Lattice parameter c, formation energy and volume per atom of crystals of space group P-62m, as calculated

For 9 crystals of space group P-62m we calculated the lattice parameter c, formation energy and volume per atom with MACE-MPA-0+D3(BJ) in MACE, and the table collects the results.

```
crystal,c (Å),formation energy (eV/atom),volume per atom (Å³)
Cs5SeCl3,4.69,-1.55,55.15
CaAgAs,4.21,-0.82,20.80
Ca3Ag3As2P,4.19,-0.81,20.29
Zn5TeC2,3.88,0.45,16.72
K5SeCl3,4.48,-1.56,41.85
CaAgP,4.14,-0.81,19.28
NaS,5.38,-0.97,22.00
KO,4.94,-1.30,18.06
NaO,4.53,-1.31,12.74
```

The formation energy and the lattice parameter c mostly pull in opposite directions here. Where the formation energy is higher, the lattice parameter c is usually smaller. Not every pair fits. For NaS the formation energy is -0.97 eV/atom and for K5SeCl3 it is -1.56 eV/atom, so NaS is ahead there. Its lattice parameter c, however, is larger: 5.38 Å for NaS, 4.48 Å for K5SeCl3. Of all the crystals here, NaS has the largest lattice parameter c, at 5.38 Å, and Zn5TeC2 has the smallest, at 3.88 Å.